Films that contain strontium: calculated electron affinity and minimum direct gap

The table lists the electron affinity and minimum direct gap of 20 films that contain strontium. We calculate all values with HSE06@PBE in GPAW 26.7.0. A preceding relaxation with PBE provides the crystal structures used here.

| crystal | crystal structure | film | electron affinity (eV) | minimum direct gap (eV) |
|---|---|---|---|---|
| Sr2MgB2O6(100) | C2/m | 12.0 Å | 0.9 | 4.82 |
| BaSrO2(110) | P4/mmm | 5.4 Å | 1.1 | 3.00 |
| SrClF(100) | P4/nmm | 10.4 Å | 1.2 | 6.42 |
| SrCa2F6(110) | Immm | 6.5 Å | 1.2 | 8.41 |
| SrPbF4(11-20) | R-3m | 6.3 Å | 1.3 | 5.97 |
| BaSr2CaO4(11-20) | – | 8 Å, Ca at the surface | 1.3 | 3.31 |
| SrF2(311) | fluorite | 10.6 Å | 1.3 | 7.41 |
| SrH2(311) | fluorite | 10.6 Å | 1.7 | 3.27 |
| Sr2SO(11-20) | R-3m | 7.9 Å | 1.8 | 3.19 |
| SrHfCO(11-20) | R3m | 3.4 Å | 2.0 | 1.43 |
| SrBr2(100) | Pnma | 17.3 Å | 2.1 | 5.53 |
| SrI2(100) | Pnma | 12.6 Å | 2.1 | 4.79 |
| Sr4Sb2O(100) | I4/mmm | 10.0 Å | 2.3 | 0.87 |
| SrZnPF(100) | – | 8 Å, Zn at the surface | 2.4 | 2.00 |
| SrMg2Bi2(11-20) | P-3m1 | 4.8 Å | 3.0 | 1.75 |
| SrAgSeF(100) | P4/nmm | 4.2 Å | 3.1 | 1.95 |
| SrCd2P2(0001) | P-3m1 | 22.0 Å | 3.3 | 1.38 |
| SrPbTe2(11-20) | R-3m | 7.1 Å | 3.3 | 1.08 |
| SrZnCdP2(0001) | – | 15 Å, Zn at the surface | 4.2 | 1.16 |
| SrCdGeTe4(100) | – | 13 Å, Te at the surface | 4.7 | 1.11 |

The electron affinity and the minimum direct gap run in opposite directions: where the electron affinity is larger, the minimum direct gap is usually smaller. Compared with BaSrO2(110), SrBr2(100) has a larger electron affinity (2.1 eV against 1.1 eV), yet a larger minimum direct gap (5.53 eV against 3.00 eV), contrary to the trend. Of all entries, SrCdGeTe4(100) shows the largest electron affinity, at 4.7 eV, while Sr2MgB2O6(100) shows the smallest electron affinity, at 0.9 eV.